For 14 point defects in crystals that contain tungsten, we calculated the change in volume per atom and distance to the site's neighbours. The calculations used rev-vdW-DF2 and were carried out in Quantum ESPRESSO.

```
crystal	crystal structure	defect	change in volume (%)	mean distance to neighbours (Å)
TiWSe4	P-6m2	Nb-doped, cell of 24 atoms	0.84	2.60
W3MoSe7S	P3m1	11.1% Bi	3.60	2.78
NbW3SeS7	P3m1	4.76% Sb	1.15	2.80
WMoTe2Se2	Pm	25% I	6.39	2.86
TaWTeS3	P3m1	16.7% Cl	-0.20	2.54
TaWSe4	P-6m2	Br-doped, cell of 24 atoms	0.26	2.69
WMoO6	Pmn2_1	4.17% Cl	9.53	2.45
Nb2WMoS8	Pmm2	25% Bi	4.02	2.67
W2Te2SeS	P3m1	12.5% Sb	-0.76	2.79
TaW3S8	Pmm2	In-doped, cell of 24 atoms	3.77	2.57
TaWTe4	P-6m2	25% Br, −3% biaxial strain in the (0001) plane	-1.95	2.72
TaWS4	P-6m2	Br-doped, cell of 24 atoms	1.41	2.67
NbWSe2S2	P-6m2	25% Cl	-1.64	2.52
NbW3Se6S2	P3m1	Te-doped, cell of 36 atoms	1.14	2.72
```

The distance to the site's neighbours is largest for WMoTe2Se2 with 25% I (2.86 Å) and smallest for WMoO6 with 4.17% Cl (2.45 Å). Knowing the distance to the site's neighbours of a crystal here says little about its change in volume per atom. The 8 crystals that contain selenium have a mean distance to the site's neighbours of 2.72 Å. The others average 2.60 Å.